## Crystals that contain tellurium compared by maximum atomic spin moment and density

For this comparison I took 12 crystals that contain tellurium and calculated their maximum atomic spin moment and density with r2SCAN+rVV10, using the unnamed code. The mean atomic mass in the table follows from the formula alone, not from any calculation.

| crystal | structure | max. spin moment of an atom (μB) | mean atomic mass (u) | density (g/cm³) |
|---|---|---|---|---|
| CuPb2TeO6 | I4/m | 0.688 | 70.2 | 9.117 |
| VW3Te4Se4 | P3m1 | 1.022 | 119.1 | 8.560 |
| VTe2 | P6_3/mmc | 1.267 | 102.0 | 6.472 |
| VTe2 | CdI2 type | 1.641 | 102.0 | 6.549 |
| VTe2 | Pa-3 | 2.687 | 102.0 | 6.603 |
| CrTe2 | P-3m1 | 2.959 | 102.4 | 6.540 |
| VCrTe4 | P-3m1 | 3.051 | 102.2 | 6.566 |
| CrTe2 | CdI2 type | 3.072 | 102.4 | 6.533 |
| CrAgTe2 | R3m | 3.178 | 103.8 | 6.669 |
| CrSiTe3 | R-3 | 3.200 | 92.6 | 5.503 |
| Ga2Fe2Te5 | P-3m1 | 3.353 | 98.8 | 6.000 |
| MnGeTe3 | R-3 | 4.239 | 102.1 | 5.963 |

As a rule of thumb, the maximum atomic spin moment and the density pull in opposite directions here: where the maximum atomic spin moment is larger, the density tends to be lower. The tendency does not hold for CrAgTe2 compared with VTe2 (P6_3/mmc). Although the maximum atomic spin moment of CrAgTe2 is larger (3.178 μB against 1.267 μB), its density, 6.669 g/cm³, is higher than the 6.472 g/cm³ of VTe2 (P6_3/mmc). The 5 crystals that contain vanadium average 1.934 μB in maximum atomic spin moment. The remaining ones average 2.956 μB.